For 14 crystals of space group Cm that contain arsenic, the table lists the estimated Vickers hardness and volume per atom as computed with PET-OMat-S. I ran all calculations in UPET.

| crystal | estimated Vickers hardness (GPa) | volume per atom (Å³) |
|---|---|---|
| GaIn4Sb2As3 | 3.6 | 31.0 |
| Ga5Sb4As | 4.5 | 28.7 |
| GaIn5As6 | 4.0 | 28.6 |
| AlGa5Sb4As2 | 4.6 | 27.9 |
| Al3Ga3Sb4As2 | 4.6 | 27.8 |
| In4AsP3 | 4.5 | 27.2 |
| Al3GaIn2SbAs5 | 4.8 | 26.5 |
| AlGa5In2As8 | 4.9 | 25.2 |
| Al5GaAs4P2 | 6.3 | 22.6 |
| Al5GaAs3P3 | 6.5 | 22.2 |
| Al2AsP | 6.4 | 22.2 |
| Ga5As2P3 | 6.7 | 22.0 |
| Al5As2P3 | 6.5 | 21.9 |
| Al4As2PN | 7.4 | 18.9 |

In general, the volume per atom is smaller where the estimated Vickers hardness is higher, although the trend is not strict. An exception: AlGa5Sb4As2 has a higher estimated Vickers hardness than In4AsP3 (4.6 GPa against 4.5 GPa), yet its volume per atom of 27.9 Å³ is larger than the 27.2 Å³ of In4AsP3. I find a mean volume per atom of 22.4 Å³ for the 7 crystals that contain phosphorus, and of 28.0 Å³ for all others. In terms of volume per atom, GaIn4Sb2As3 (31.0 Å³) and Al4As2PN (18.9 Å³) mark the two ends of the set.